This table lists the minimum direct gap, electron affinity and ionisation energy of 17 films with (010) faces, which I calculated with PBE+D3 in SIESTA 5.4.2. Before these calculations, the crystal structures were relaxed with PBEsol.

| crystal | crystal structure | film | minimum direct gap (eV) | electron affinity (eV) | ionisation energy (eV) |
|---|---|---|---|---|---|
| Ga2InSb2P(010) | Imm2 | 4.3 Å | 0.317 | 4.031 | 4.3 |
| AlIn2SbAs2(010) | Imm2 | 8.6 Å | 0.877 | 3.795 | 4.6 |
| GaIn2As2P(010) | Imm2 | 8.3 Å | 0.988 | 3.793 | 4.8 |
| Si2GeN4(010) | P2_1/m | 7.4 Å | 1.017 | 4.684 | 5.7 |
| Al2GaInSb4(010) | Cm | 8.8 Å | 1.101 | 3.824 | 4.6 |
| Al2Ga3As5(010) | Cm | 8.1 Å | 1.364 | 3.925 | 5.0 |
| Ga5InP6(010) | Cm | 17.5 Å | 1.465 | 4.187 | 5.2 |
| SiO2(010) | Cc | 13.1 Å | 1.517 | 4.963 | 6.5 |
| Rb2S(010) | Pnma | 10.1 Å | 1.947 | 0.361 | 2.3 |
| Na2Ag3Cl5(010) | C2/m | 5.9 Å | 2.165 | 2.950 | 5.1 |
| MgGeN2(010) | Pna2_1 | 10.0 Å | 2.237 | 3.069 | 5.3 |
| Mg4CdO5(010) | Immm | 4.4 Å | 2.319 | 2.592 | 4.9 |
| MgZn2Cd2Te5(010) | Imm2 | 4.5 Å | 2.424 | 2.905 | 5.3 |
| Li2ZnGeO4(010) | C2/m | 5.8 Å | 2.843 | 3.413 | 6.2 |
| MgZn3SeS3(010) | Cm | 5.8 Å | 3.084 | 3.053 | 6.1 |
| SbPO4(010) | P2_1/m | 10.9 Å | 3.735 | 3.336 | 6.8 |
| LaBO3(010) | Pnma | 10.2 Å | 3.859 | 2.326 | 6.2 |

Of all the crystals here, LaBO3(010) has the largest minimum direct gap (3.859 eV) and Ga2InSb2P(010) the smallest minimum direct gap (0.317 eV). On the whole, a larger minimum direct gap goes with a higher ionisation energy in this table. Mg4CdO5(010) has a larger minimum direct gap than Si2GeN4(010) (2.319 eV against 1.017 eV), yet its ionisation energy is lower (4.9 eV against 5.7 eV). Of the crystals in the table, 5 contain indium. Their mean minimum direct gap is 0.950 eV, while the others average 2.376 eV.